# Table of band gap, electron affinity and ionisation energy for films with (11-20) faces that contain oxygen

Here we list band gap, electron affinity and ionisation energy for 10 films with (11-20) faces that contain oxygen. The calculations used LAK and were run in VASP 6.6.1. Structure relaxation was done with PBEsol prior to the calculations listed here.

| crystal | crystal structure | film | band gap (eV) | electron affinity (eV) | ionisation energy (eV) |
|---|---|---|---|---|---|
| RbSrCO3F(11-20) | – | 8 Å, O at the surface | 4.049 | 1.60 | 5.65 |
| Y2ScAlO6(11-20) | P-6m2 | 7.0 Å | 3.674 | 1.74 | 5.41 |
| MgO(11-20) | P6_3/mmc | 7.0 Å | 3.534 | 2.15 | 5.68 |
| LaYO3(11-20) | P3m1 | 7.6 Å | 3.232 | 1.19 | 4.43 |
| Rb3Sr3Se2C3O7F3(11-20) | – | 8 Å, Se at the surface | 3.049 | 2.22 | 5.27 |
| CsInO2(11-20) | P6_3/mmc | 6.8 Å | 2.621 | 1.77 | 4.40 |
| MgTiBi2O6(11-20) | R-3 | 11.3 Å | 2.398 | 3.50 | 5.90 |
| InAgGe2O6(11-20) | R-3 | 10.4 Å | 1.731 | 5.46 | 7.19 |
| InAgO2(11-20) | R-3m | 6.6 Å | 0.941 | 4.40 | 5.35 |
| LiCoO2(11-20) | R-3m | 5.6 Å | 0.608 | 4.26 | 4.87 |

As a rule of thumb, a larger band gap comes with a smaller electron affinity in this table. Some crystals do not follow it. Y2ScAlO6(11-20) is an exception. Its band gap is larger than that of LaYO3(11-20) (3.674 eV against 3.232 eV). Yet its electron affinity is larger: 1.74 eV against 1.19 eV.